Table of defect formation energy and maximum shift of a host atom for point defects in crystals that contain titanium

I calculated the defect formation energy and maximum shift of a host atom of 9 point defects in crystals that contain titanium with PBEsol, using Quantum ESPRESSO, and collect the results in the table below.

| crystal | crystal structure | defect | defect formation energy (eV) | max. shift of a host atom (Å) |
|---|---|---|---|---|
| Ti3InN4 | Pm-3m | N vacancy (next to 2 In and 4 Ti), cell of 31 atoms | 1.25 | 0.454 |
| Ti2SiC | Pmm2 | Ti vacancy (12-fold site), +0.8% biaxial strain in the (001) plane, cell of 31 atoms | 2.61 | 0.372 |
| Ti2AlN | P6_3/mmc | O interstitial, cell of 33 atoms | -3.25 | 0.359 |
| BaSrTi2O6 | Pmm2 | O vacancy (site 3 of 4), cell of 29 atoms | 5.30 | 0.242 |
| Zr3TiC4 | Pm-3m | Ti vacancy, cell of 31 atoms | 8.33 | 0.181 |
| TiSb2 | I4/mcm | Sb vacancy, cell of 23 atoms | 1.85 | 0.128 |
| SrTiSeO2 | P4mm | Se vacancy, cell of 29 atoms | 3.07 | 0.123 |
| TiTaC2 | P4/mmm | C vacancy (next to 2 Ta and 4 Ti), cell of 31 atoms | 0.72 | 0.110 |
| HfTiCN | R3m | N vacancy (next to 3 Hf and 3 Ti), cell of 31 atoms | 3.19 | 0.082 |

Knowing the maximum shift of a host atom of a crystal here gives no clear indication of its defect formation energy. The maximum shift of a host atom ranges from 0.082 Å for the N vacancy in HfTiCN to 0.454 Å for the N vacancy in Ti3InN4.

All defects are neutral, and their energies refer to atoms exchanged with the pure elements.